For 9 crystals of space group Cm that contain antimony I computed lattice parameter b and lattice parameter c at the LAK level in VASP 6.6.1. The table gives the values.

| crystal | b (Å) | c (Å) |
|---|---|---|
| Al4SbP3 | 4.0145 | 6.968 |
| Al3GaSb3P | 4.2882 | 7.449 |
| Al3GaSb3As | 4.3346 | 7.519 |
| Al5Sb4As | 4.3575 | 10.669 |
| Ga5Sb4As | 4.3603 | 10.681 |
| AlGa3Sb4 | 4.4173 | 7.643 |
| In4SbAs2P | 4.4286 | 7.671 |
| In2SbAs | 4.5573 | 7.902 |
| SnPbBiSbCl2O4 | 5.5976 | 11.061 |

On the whole, a larger lattice parameter c goes with a larger lattice parameter b in this table. Al5Sb4As and AlGa3Sb4 are an exception. Al5Sb4As has the larger lattice parameter c (10.669 Å against 7.643 Å). Yet its lattice parameter b is smaller, at 4.3575 Å against 4.4173 Å. Another exception concerns Ga5Sb4As and In4SbAs2P: Ga5Sb4As has the larger lattice parameter c (10.681 Å against 7.671 Å), yet its lattice parameter b is smaller than that of In4SbAs2P (4.3603 Å against 4.4286 Å). The largest value of lattice parameter c in this set, 11.061 Å, is that of SnPbBiSbCl2O4. The smallest, 6.968 Å, is that of Al4SbP3.